### Table of formation energies: crystals that contain tungsten

The table collects calculated formation energies for 12 crystals that contain tungsten. The method was PBE, and the program Quantum ESPRESSO 7.5. The mean atomic mass needs no calculation of this kind, since it follows from the formula alone.

| crystal | structure | formation energy (eV/atom) | mean atomic mass (u) |
|---|---|---|---|
| W3MoO12 | Pmmm | -2.0520 | 52.5 |
| TiWO4 | Imm2 | -2.2843 | 49.3 |
| Ti4CrWN6 | C2/m | -1.2380 | 42.6 |
| Ta5WC2N4 | Cm | -0.8564 | 97.4 |
| TaW2N3 | P-62c | -0.4452 | 98.4 |
| Hf2TiWO8 | C2/m | -2.8636 | 59.7 |
| Mg3W2 | Fmmm | 0.3995 | 88.1 |
| Ta2WMo2 | C2/m | -0.0978 | 147.5 |
| ZrWSi2O8 | Pm | -2.4450 | 38.3 |
| TaW3 | P4_2/mmc | 0.0526 | 183.1 |
| ZnWO4 | P2/c | -1.9084 | 52.2 |
| NbW5 | Cmmm | -0.0313 | 168.7 |

The highest formation energy in the table belongs to Mg3W2, at 0.3995 eV/atom, and the lowest to Hf2TiWO8, at -2.8636 eV/atom. By and large, mean atomic mass and formation energy rise together in this table, with a higher mean atomic mass usually meaning a higher formation energy. Not every pair fits, however. For Hf2TiWO8 and Ti4CrWN6 the mean atomic mass is 59.7 u and 42.6 u, and the formation energy is -2.8636 eV/atom and -1.2380 eV/atom, so the higher mean atomic mass here goes with the lower formation energy. Averaged over the 5 crystals that contain oxygen, the formation energy is -2.3107 eV/atom. Over the remaining crystals it is -0.3167 eV/atom.